### Values of elastic constant C11, maximum zone-centre phonon frequency without LO shift and elastic constant C13 for a set of crystals that contain tantalum

Below are the elastic constant C11, maximum zone-centre phonon frequency without LO shift and elastic constant C13 of 14 crystals that contain tantalum, all calculated with MACE-MPA-0 in MACE 0.3.16.

| crystal | structure | C11 (GPa) | max. phonon at Γ, no LO shift (cm⁻¹) | C13 (GPa) |
|---|---|---|---|---|
| Ba2YTaO6 | P4/mmm | 253.2 | 771.3 | 63 |
| Ta3W4 | I4mm | 322.5 | 169.0 | 159 |
| TaWMoN3 | P-6 | 369.6 | 540.5 | 249 |
| Ta3CrN4 | R-3m | 332.2 | 540.4 | 272 |
| HfTa2NbCo6Ge2 | P3m1 | 345.9 | 318.7 | 124 |
| Ta2VN3 | P-6 | 329.5 | 479.1 | 150 |
| Ti2TaNbCo8 | R3m | 315.5 | 355.5 | 155 |
| LiTaO3 | R-3 | 205.6 | 785.6 | 18 |
| TiTa2SiC2 | I4mm | 355.1 | 534.6 | 105 |
| TaNbN2 | P4/mmm | 400.6 | 417.0 | 206 |
| Ta2NbN3 | P-6 | 485.8 | 546.8 | 266 |
| Na2TaBiO6 | P4/mmm | 312.1 | 782.6 | 44 |
| TaNb3P3C | R3m | 305.0 | 501.5 | 121 |
| TiTa2RuPb4O12 | I4/mmm | 258.1 | 800.2 | 118 |

Of all the crystals here, Ta3CrN4 has the highest elastic constant C13 (272 GPa) and LiTaO3 the lowest (18 GPa). There is a tendency for a higher elastic constant C13 to come with a higher elastic constant C11. Ti2TaNbCo8 and TiTa2SiC2 go the other way. The elastic constant C13 is 155 GPa for Ti2TaNbCo8 and 105 GPa for TiTa2SiC2, so higher for Ti2TaNbCo8, but the elastic constant C11 of Ti2TaNbCo8 is lower, 315.5 GPa against 355.1 GPa. On average, the elastic constant C13 is 229 GPa for the 5 crystals that contain nitrogen and 101 GPa for the others. One caveat: calculations like these can't show that every crystal here can be made, and some exist only on paper.